For 11 titanium vacancies, the density of states near the Fermi level, maximum shift of a host atom and outward shift of the neighbours were calculated with PBEsol, using VASP. The results are given in the table below.

```
crystal     crystal structure                                              defect  DOS within 0.4 eV of the Fermi level (states/eV per atom)  max. shift of a host atom (Å)  mean outward shift of neighbours (Å)
TiNbMoSi6                  P2                        Ti vacancy, cell of 35 atoms                                                      0.310                           0.14                                 −0.06
ZrHfTiN3                 I4mm                        Ti vacancy, cell of 29 atoms                                                      0.276                           0.13                                  0.10
ZrTi2CN2                 I4mm  Ti vacancy (next to 4 C and 2 N), cell of 29 atoms                                                      0.279                           0.17                                  0.08
TiRh3              Cu3Au type                        Ti vacancy, cell of 31 atoms                                                      0.968                           0.02                                 −0.02
HfTiBN                    R3m                        Ti vacancy, cell of 27 atoms                                                      0.302                           0.90                                 −0.36
TiTa2NbC4                 R3m                        Ti vacancy, cell of 31 atoms                                                      0.303                           0.07                                  0.05
ZrTi3Si8                   Cm          Ti vacancy (site 1 of 2), cell of 23 atoms                                                      0.309                           0.14                                 −0.07
ZrTiCN                 P4/mmm                        Ti vacancy, cell of 31 atoms                                                      0.243                           0.19                                  0.17
TiAlNi2               Heusler                        Ti vacancy, cell of 31 atoms                                                      0.770                           0.05                                  0.03
HfTi2NbSi8                 Pm          Ti vacancy (site 1 of 2), cell of 23 atoms                                                      0.256                           0.14                                 −0.08
HfTi5N6                 P-3m1          Ti vacancy (site 3 of 3), cell of 47 atoms                                                      0.359                           0.09                                  0.07
```

In most cases, a larger maximum shift of a host atom goes together with a lower density of states near the Fermi level. One exception: the Ti vacancy in HfTiBN has a larger maximum shift of a host atom than the Ti vacancy in HfTi2NbSi8 (0.90 Å against 0.14 Å), while the density of states near the Fermi level of the Ti vacancy in HfTiBN is higher (0.302 states/eV per atom against 0.256 states/eV per atom). A further exception appears for the Ti vacancy in TiNbMoSi6 and the Ti vacancy in ZrHfTiN3. Although the maximum shift of a host atom of the Ti vacancy in TiNbMoSi6 (0.14 Å) is larger than that of the Ti vacancy in ZrHfTiN3 (0.13 Å), the density of states near the Fermi level of the Ti vacancy in TiNbMoSi6, 0.310 states/eV per atom, is higher than the 0.276 states/eV per atom found for the Ti vacancy in ZrHfTiN3. At the upper end of the density of states near the Fermi level values is the Ti vacancy in TiRh3, with 0.968 states/eV per atom. At the lower end is the Ti vacancy in ZrTiCN, with 0.243 states/eV per atom.